### Crystals of three elements, calculated minimum direct gaps

The minimum direct gaps shown here for 18 crystals of three elements are calculated values. VASP was used, with LAK as the method. Prior to these calculations, the structures were relaxed with PBEsol. Unlike the other columns, the mean atomic mass follows directly from the formula.

```
crystal	mean atomic mass (u)	minimum direct gap (eV)
Si2CO6 (C2)	18.24	7.235
LaAlO3 (Imma)	42.78	4.585
Mg2CdS3 (I-4m2)	42.87	3.449
Zn2SeS (P6_3mc)	60.45	2.577
LaAlO3 (R-3c)	42.78	4.800
NbNO (I4_1md)	40.97	1.962
InBN2 (P3m1)	38.41	1.331
TiSiO4 (P2)	23.32	4.640
GaInO3 (P6_3/mmc)	46.51	2.723
Ga2PN (Cm)	46.11	0.485
VGaC2 (R3m)	36.17	1.670
LuGaO3 (P6_3/mmc)	58.54	3.881
HfSi5N8 (I-4)	30.78	4.391
YSc2N3 (P-3m1)	36.81	1.278
Mn2SeS (P-6m2)	55.23	0.990
AlCuCl4 (Cmmm)	38.72	1.986
SiGeO4 (P2_1/c)	27.45	4.102
ZrHfO4 (P2_1/m)	55.62	5.070
```

In this table, mean atomic mass and minimum direct gap do not appear to be related in any clear way. A nearly equal mean atomic mass (55.23 u and 55.62 u) does not imply a similar minimum direct gap, as is seen for Mn2SeS and ZrHfO4, with 0.990 eV and 5.070 eV. The largest minimum direct gap in the table is found for Si2CO6 (7.235 eV), the smallest for Ga2PN (0.485 eV). Averaged over the 4 crystals that contain silicon, the minimum direct gap is 5.092 eV. For the remaining crystals, the average is 2.628 eV.